Here, 18 crystals that contain phosphorus are listed with their band gap, longitudinal speed of sound, elastic constant C44 and minimum optical phonon frequency. Each value was computed with LDA in SIESTA 5.4.2.

| crystal | band gap (eV) | longitudinal speed of sound (km/s) | C44 (GPa) | min. optical phonon at Γ (cm⁻¹) |
|---|---|---|---|---|
| MgZnPI (P3m1) | 0.91 | 3.50 | 3.50 | 36.48 |
| Zn2PBr (P3m1) | 0.00 | 3.87 | 7.55 | 38.79 |
| NaLi5P2 (P3m1) | 0.80 | 7.10 | 24.10 | 118.31 |
| Mg3P (Cu3Au type) | 0.00 | 5.87 | 25.81 | 97.70 |
| In3AuP2Te2 (P-4m2) | 0.00 | 3.77 | 26.79 | 14.52 |
| CsCd4P3 (R-3m) | 0.00 | 3.98 | 27.47 | 41.63 |
| In4Sb3P (P-43m) | 0.00 | 3.81 | 28.98 | 41.50 |
| CsZn4AsP2 (P4/mmm) | 0.28 | 4.15 | 31.34 | 38.78 |
| AlIn2Sb2P (I-4m2) | 0.28 | 4.32 | 36.67 | 49.84 |
| Al2AsP (R3m) | 1.28 | 6.67 | 38.54 | 85.17 |
| NaCaP (P-62m) | 1.24 | 6.39 | 39.55 | 140.80 |
| In2AsP (P-4m2) | 0.18 | 4.48 | 40.44 | 57.01 |
| Zn2SiSnP4 (I-4) | 1.03 | 6.08 | 63.29 | 88.42 |
| InBP2 (P-4m2) | 0.00 | 6.40 | 72.79 | 120.20 |
| ZrCoP (half-Heusler) | 1.32 | 6.86 | 87.50 | 277.27 |
| Ba2TaPO6 (P4/mmm) | 0.00 | 6.18 | 96.13 | -645.27 |
| NbP (I4_1md) | 0.00 | 7.35 | 99.77 | 188.30 |
| B2PN (P-4m2) | 0.43 | 12.80 | 258.45 | 407.60 |

In most cases, a higher longitudinal speed of sound goes with a higher elastic constant C44. Comparing NaLi5P2 and In2AsP shows an exception. The longitudinal speed of sound is higher for NaLi5P2 (7.10 km/s) than for In2AsP (4.48 km/s). The elastic constant C44, however, is lower for NaLi5P2 (24.10 GPa) than for In2AsP (40.44 GPa). The elastic constant C44 ranges from 3.50 GPa for MgZnPI to 258.45 GPa for B2PN. We wrote imaginary phonon frequencies as negative numbers in the table. Any negative value therefore shows an instability. The structure is then not stable in this form. Some of these crystals exist only on paper. Calculations like ours cannot show whether all of them can be made.